The table lists the electron affinity, band gap and ionisation energy of 9 films with (010) faces, calculated with HSE06@PBE in GPAW. Before these calculations, the structures were relaxed with r2SCAN.

| crystal | crystal structure | film | electron affinity (eV) | band gap (eV) | ionisation energy (eV) |
|---|---|---|---|---|---|
| Al2PN(010) | Cm | 15.6 Å | 2.819 | 3.194 | 6.013 |
| Al2In3As3P2(010) | Cm | 4.1 Å | 3.378 | 2.478 | 5.856 |
| AlGaO3(010) | Cc | 8.4 Å | 3.547 | 4.916 | 8.463 |
| Y2Si2O7(010) | P2_1/c | 10.8 Å | 1.862 | 5.840 | 7.702 |
| Ag2S(010) | Cmcm | 10.4 Å | 4.213 | 2.506 | 6.720 |
| Al4GaSb5(010) | Imm2 | 10.9 Å | 3.934 | 1.115 | 5.049 |
| ZnCdTe2(010) | Cm | 11.1 Å | 3.498 | 2.167 | 5.665 |
| MgZnO2(010) | Pmc2_1 | 22.4 Å | 3.062 | 3.449 | 6.511 |
| Sr3P4(010) | Fdd2 | 4.3 Å | 1.556 | 2.031 | 3.587 |

Most crystals with a larger band gap also show a higher ionisation energy. An exception appears when Al2PN(010) is compared with Ag2S(010). With a band gap of 3.194 eV against 2.506 eV, Al2PN(010) has the larger band gap, while its ionisation energy (6.013 eV) is lower than that of Ag2S(010) (6.720 eV). Among these crystals, the band gap is largest for Y2Si2O7(010) (5.840 eV) and smallest for Al4GaSb5(010) (1.115 eV). Averaged over the 3 crystals that contain oxygen, the band gap is 4.735 eV. The remaining crystals average 2.248 eV.